**Crystals of three elements: minimum optical phonon frequency, maximum zone-centre phonon frequency without LO shift and volume per atom**

This report covers 9 crystals of three elements. Their minimum optical phonon frequency, maximum zone-centre phonon frequency without LO shift and volume per atom were obtained from RPBE calculations carried out with SIESTA.

```
crystal          structure  min. optical phonon at Γ (cm⁻¹)  max. phonon at Γ, no LO shift (cm⁻¹)  volume per atom (Å³)
Hg4TeS3              P-4m2                             24.3                                 264.2                29.232
Ga3Sb2P              I-4m2                             49.4                                 298.2                28.092
Mg2CdSe3             P-3m1                             53.3                                 308.9                22.847
KSbO2                 R-3m                           -119.4                                 373.5                17.933
Al4NiPt               I422                            125.4                                 348.7                15.494
HfPbO3    cubic perovskite                           -106.8                                 528.0                14.685
BaTiO3    cubic perovskite                           -278.3                                 443.7                13.345
HfTiO4               I-4m2                           -182.8                                 641.6                13.271
NbMoN2              P4/mmm                           -317.2                                 418.7                10.700
```

Crystals with a larger volume per atom tend to have a lower maximum zone-centre phonon frequency without LO shift, though this is not a strict rule. An example that breaks the trend is HfPbO3, which has a larger volume per atom than NbMoN2 (14.685 Å³ and 10.700 Å³) but a maximum zone-centre phonon frequency without LO shift that is higher (528.0 cm⁻¹ and 418.7 cm⁻¹).

A similar volume per atom does not mean a similar maximum zone-centre phonon frequency without LO shift. BaTiO3 and HfTiO4 have 13.345 Å³ and 13.271 Å³ for the volume per atom, but 443.7 cm⁻¹ and 641.6 cm⁻¹ for the maximum zone-centre phonon frequency without LO shift. The volume per atom spans the range from 10.700 Å³ for NbMoN2 to 29.232 Å³ for Hg4TeS3. If we split the table into the 4 crystals that contain oxygen and the rest, the mean volume per atom comes out at 14.809 Å³ and 21.273 Å³ respectively. The table lists negative numbers for imaginary phonon frequencies, following the usual convention. A structure with such a frequency is not stable in this form.